## Calculated lattice parameter a and Fermi velocity of crystals with the bcc structure

The table lists the calculated lattice parameter a and Fermi velocity of 11 crystals with the bcc structure, obtained with r2SCAN+SOC in the unnamed code.

| crystal | a (Å) | mean Fermi velocity (×10⁵ m/s) |
|---|---|---|
| Mo | 3.1538 | 8.169 |
| W | 3.1692 | 8.086 |
| Ta | 3.3046 | 5.907 |
| In | 3.7548 | 15.857 |
| Sb | 3.7765 | 14.343 |
| Bi | 4.0005 | 11.506 |
| Na | 4.2241 | 11.207 |
| Ra | 5.2491 | 3.597 |
| K | 5.3437 | 9.136 |
| Rb | 5.7401 | 8.241 |
| Cs | 6.2649 | 6.147 |

The highest Fermi velocity, 15.857 ×10⁵ m/s, belongs to In, the lowest, 3.597 ×10⁵ m/s, to Ra. The table shows no clear relation between Fermi velocity and lattice parameter a. The Fermi velocity of W (8.086 ×10⁵ m/s) is close to that of Rb (8.241 ×10⁵ m/s), while the lattice parameter a is 3.1692 Å and 5.7401 Å respectively.